What follows is a table of 8 crystals of space group Fd-3m. The lattice parameter a, density and band gap in it were calculated at the revPBE level with GPAW.

```
crystal,a (Å),density (g/cm³),band gap (eV)
CO2,6.3716,2.3,3.70
Si3N4,7.8421,3.9,3.29
GeO2,8.0939,2.6,2.10
Ge3N4,8.3588,6.2,1.72
TiO2,8.4458,1.8,3.23
SnO2,8.9301,2.8,1.42
Sn3N4,9.1593,7.1,0.19
Zr3N4,9.1785,5.7,0.65
```

As a rough rule, crystals with a higher density here tend to have a smaller band gap, though not in every case. Compare Si3N4 with GeO2. Although Si3N4 has the higher density, 3.9 g/cm³ against 2.6 g/cm³, its band gap of 3.29 eV is larger than that of GeO2, 2.10 eV. The series Si3N4 3.9 g/cm³, Ge3N4 6.2 g/cm³, Sn3N4 7.1 g/cm³ swaps a single element for the next one down its group, and the density increases every time.